Calculated density of states near the Fermi level, lattice parameter a and density: crystals of space group P-43m

Here 6 crystals of space group P-43m are listed with density of states near the Fermi level, lattice parameter a and density. These values were calculated in SIESTA with PBE.

| crystal | DOS within 0.2 eV of the Fermi level (states/eV per atom) | a (Å) | density (g/cm³) |
|---|---|---|---|
| Mg3Sb2P4 | 0.201 | 6.20 | 3.1 |
| Sn7C | 0.334 | 6.31 | 5.6 |
| In4Sb3N | 0.353 | 6.26 | 5.7 |
| Mo3SiC4 | 0.713 | 4.63 | 6.1 |
| GePb7 | 0.291 | 6.94 | 7.6 |
| Ta4GeC3 | 0.359 | 5.08 | 10.5 |

Of the crystals in the table, Mo3SiC4 has the highest density of states near the Fermi level, at 0.713 states/eV per atom. The lowest density of states near the Fermi level belongs to Mg3Sb2P4, at 0.201 states/eV per atom. The density of states near the Fermi level and the lattice parameter a tend to move in opposite directions in this table. The tendency fails for Sn7C and Mg3Sb2P4. The density of states near the Fermi level is 0.334 states/eV per atom for Sn7C and 0.201 states/eV per atom for Mg3Sb2P4. The lattice parameter a is 6.31 Å for Sn7C and 6.20 Å for Mg3Sb2P4, so that of Sn7C is larger.

The volumes here come from PBE. They are usually slightly too large, so the densities are slightly too low.